The following table presents the lattice parameter a, Young's modulus and bulk modulus of 11 crystals of space group P4/mmm that contain sulfur, as calculated with PBEsol using SIESTA 5.4.2.

| crystal | a (Å) | Young's modulus (GPa) | bulk modulus (GPa) |
|---|---|---|---|
| GaInS2 | 3.86 | 73.55 | 69.85 |
| Ge2SeS | 3.90 | 112.00 | 64.87 |
| MgSnS2 | 3.92 | 93.74 | 64.44 |
| Mg2TeS | 3.99 | 100.51 | 60.08 |
| CaHfSO2 | 4.05 | 183.89 | 129.13 |
| Cd2TeS | 4.07 | 83.02 | 68.96 |
| SnPbSO2 | 4.13 | 144.55 | 101.30 |
| Sn2SeS | 4.17 | 81.07 | 58.77 |
| Pb2SeS | 4.28 | 77.98 | 55.51 |
| Sn2TeS | 4.31 | 76.20 | 53.39 |
| Pb2TeS | 4.41 | 71.30 | 49.46 |

The Young's modulus ranges from 71.30 GPa for Pb2TeS to 183.89 GPa for CaHfSO2. As a rule, though with some deviations, the crystals whose bulk modulus is higher are also those whose Young's modulus is higher.

GaInS2 and Mg2TeS do not follow the tendency. The bulk modulus is 69.85 GPa for GaInS2 and 60.08 GPa for Mg2TeS, so higher for GaInS2, while the Young's modulus of GaInS2 (73.55 GPa) is lower than that of Mg2TeS (100.51 GPa). In the series Ge2SeS 112.00 GPa, Sn2SeS 81.07 GPa, Pb2SeS 77.98 GPa, a single element is replaced by the next one down its group of the periodic table, and the Young's modulus falls at each step.